### Computed formation energy and density of states near the Fermi level of crystals of space group R3m

Listed below are 17 crystals of space group R3m with their formation energy and density of states near the Fermi level, all calculated with PBEsol in Quantum ESPRESSO 7.5.

| crystal | formation energy (eV/atom) | DOS within 0.2 eV of the Fermi level (states/eV per atom) |
|---|---|---|
| Ge4SnPb4C | 0.5614 | 0.210 |
| Si3Pb7 | 0.4294 | 0.450 |
| NbSi4Ge4C | 0.3429 | 0.443 |
| Ge2SnPb | 0.1636 | 0.109 |
| Ge5Sn4Pb | 0.1115 | 0.141 |
| InNiAg2Au | 0.0967 | 0.432 |
| CoNi2Pd | 0.0846 | 1.262 |
| B5As2N3 | -0.1338 | 0.088 |
| Li2CdGe2Sn | -0.2053 | 0.172 |
| Mg2ZnNiSn2 | -0.2266 | 0.377 |
| Li3GaIn | -0.3252 | 0.202 |
| ZrCrCN | -0.7838 | 0.581 |
| HfTiNb2C4 | -0.8057 | 0.305 |
| ZrHf2CN | -1.1714 | 0.718 |
| Ti2NbVN4 | -1.5750 | 0.495 |
| Zr2HfNbN4 | -1.7830 | 0.365 |
| HfNbPb2O6 | -2.3148 | 0.409 |

- Comparing formation energy with density of states near the Fermi level across the entries reveals no clear pattern.
- Among all entries, Ge4SnPb4C shows the highest formation energy (0.5614 eV/atom) and HfNbPb2O6 the lowest (-2.3148 eV/atom).
- Of the entries, 4 contain hafnium. Their mean formation energy is -1.5187 eV/atom, against -0.1123 eV/atom for the remainder.